**Results for crystals that contain niobium: calculated minimum optical phonon frequency and volume per atom**

The table below lists the minimum optical phonon frequency and volume per atom of 10 crystals that contain niobium, calculated with SevenNet-0 in SevenNet. The column for mean atomic mass is derived from the chemical formulae rather than from the calculations.

```
crystal     structure  min. optical phonon at Γ (cm⁻¹)  volume per atom (Å³)  mean atomic mass (u)
TaNbCo4         F-43m                               57                 12.77                    85
TaNb             Cmme                               45                 18.29                   137
Sm2NbVO8          I-4                               96                 13.19                    48
NaNbWO6            R3                               39                 13.39                    44
TaNbO4           Cmmm                               65                 12.14                    56
TiNb2Co8Mo       P3m1                               59                 12.49                    67
ZrHfNb2O8          Cm                              -56                 13.74                    49
TaNbSe5          I4mm                              -65                 40.73                    96
Sr2TiNbSe6     P4/mmm                              -90                 26.59                    79
Nb2InC       P6_3/mmc                               40                 16.16                    78
```

Among the crystals in the table, Sm2NbVO8 has the highest minimum optical phonon frequency, at 96 cm⁻¹, and Sr2TiNbSe6 has the lowest minimum optical phonon frequency, at -90 cm⁻¹. On the whole, a higher minimum optical phonon frequency is accompanied by a smaller volume per atom. TaNb and NaNbWO6 go against this tendency. TaNb has the higher minimum optical phonon frequency of the two (45 cm⁻¹ against 39 cm⁻¹). Yet its volume per atom is larger: 18.29 Å³ against 13.39 Å³.

A negative frequency in the phonon table should be read as an imaginary frequency. It signifies that the structure is unstable in this form.